Table of formation energy, Fermi velocity and volume per atom: crystals that contain silicon

Here you will find 11 crystals that contain silicon together with their formation energy, Fermi velocity and volume per atom. Every value comes from a PBE calculation run in the unnamed code.

<table>
<tr><th>crystal</th><th>formation energy (eV/atom)</th><th>mean Fermi velocity (×10⁵ m/s)</th><th>volume per atom (Å³)</th></tr>
<tr><td>CoWSi2 (P4/mmm)</td><td>−0.115</td><td>4.5</td><td>12.7</td></tr>
<tr><td>NiSi (rock salt)</td><td>0.019</td><td>7.9</td><td>13.3</td></tr>
<tr><td>Co2Si (antifluorite)</td><td>−0.195</td><td>3.0</td><td>12.2</td></tr>
<tr><td>Nb2SiC (P4/mmm)</td><td>−0.009</td><td>5.6</td><td>14.2</td></tr>
<tr><td>TaCoSi2 (Pmmm)</td><td>−0.214</td><td>3.4</td><td>13.4</td></tr>
<tr><td>SiSn (rock salt)</td><td>0.351</td><td>12.7</td><td>22.6</td></tr>
<tr><td>Ta2SiC (P4/mmm)</td><td>0.094</td><td>6.7</td><td>14.1</td></tr>
<tr><td>NbCoSi2 (P4/mmm)</td><td>−0.284</td><td>2.6</td><td>13.3</td></tr>
<tr><td>LiSiGe (R3m)</td><td>−0.062</td><td>7.5</td><td>19.2</td></tr>
<tr><td>V2SiC (P4/mmm)</td><td>0.197</td><td>3.6</td><td>11.8</td></tr>
<tr><td>ZnSiBi2 (R3m)</td><td>0.252</td><td>4.9</td><td>31.9</td></tr>
</table>

The Fermi velocity spans from 2.6 ×10⁵ m/s for NbCoSi2 up to 12.7 ×10⁵ m/s for SiSn. Crystals with a higher Fermi velocity tend to have a higher formation energy as well, though not in every case. An example that goes the other way: the Fermi velocity of LiSiGe (7.5 ×10⁵ m/s) is higher than that of V2SiC (3.6 ×10⁵ m/s), and still LiSiGe has a lower formation energy, −0.062 eV/atom compared with 0.197 eV/atom. Of the crystals in the table, 4 contain cobalt. Their mean Fermi velocity is 3.4 ×10⁵ m/s, while the rest average 7.0 ×10⁵ m/s. Take V2SiC 3.6 ×10⁵ m/s, Nb2SiC 5.6 ×10⁵ m/s, Ta2SiC 6.7 ×10⁵ m/s: a single element moves down its group from one entry to the next, and the Fermi velocity goes up every time.